# Calculated lattice parameter c and bulk modulus of crystals with the wurtzite structure

Here we look at 11 crystals with the wurtzite structure. Their lattice parameter c and bulk modulus, given in the table, come from calculations with LDA carried out in the unnamed code.

| crystal | c (Å) | bulk modulus (GPa) |
|---|---|---|
| InSb | 7.49 | 46.47 |
| InAs | 6.99 | 60.01 |
| InP | 6.75 | 71.11 |
| AlAs | 6.53 | 75.52 |
| GaAs | 6.51 | 74.34 |
| WN | 6.36 | 334.83 |
| TaN | 6.01 | 276.27 |
| InN | 5.66 | 146.54 |
| CdO | 5.56 | 112.05 |
| ZnO | 5.15 | 161.21 |
| MgO | 4.91 | 102.57 |

There is a general tendency for the lattice parameter c to be smaller in crystals whose bulk modulus is higher, even if not every pair follows it. One exception is WN compared with MgO. Its bulk modulus of 334.83 GPa exceeds the 102.57 GPa of MgO, while its lattice parameter c of 6.36 Å is larger than the 4.91 Å of MgO. Among the crystals, 3 contain nitrogen. Their mean bulk modulus is 252.55 GPa, against 87.91 GPa for the others.